### Volume per atom and formation energy of crystals that contain palladium

Using GPAW 26.7.0 with PBEsol, we obtained the volume per atom and formation energy of 8 crystals that contain palladium, listed in the table below.

<table>
<tr><th>crystal</th><th>structure</th><th>volume per atom (Å³)</th><th>formation energy (eV/atom)</th></tr>
<tr><td>MnCo5Pd2</td><td>I4/mmm</td><td>11.907</td><td>0.08</td></tr>
<tr><td>Y2InPdPb4</td><td>P4/mmm</td><td>24.495</td><td>-0.44</td></tr>
<tr><td>PdPt3Ge4</td><td>Pm</td><td>16.096</td><td>-0.52</td></tr>
<tr><td>Pd2PtIrSi2Ge2</td><td>Pm</td><td>15.182</td><td>-0.58</td></tr>
<tr><td>PdPt3Si2Ge2</td><td>Pm</td><td>15.491</td><td>-0.61</td></tr>
<tr><td>Ba2Pd4BiAs3</td><td>I4mm</td><td>22.784</td><td>-0.67</td></tr>
<tr><td>Al6Ni5Pd</td><td>C2/m</td><td>12.204</td><td>-0.69</td></tr>
<tr><td>BaPd2AsP</td><td>P4mm</td><td>20.730</td><td>-0.80</td></tr>
</table>

We find no clear link between the volume per atom and the formation energy for this set of crystals. The formation energy is highest for MnCo5Pd2 at 0.08 eV/atom and lowest for BaPd2AsP at -0.80 eV/atom.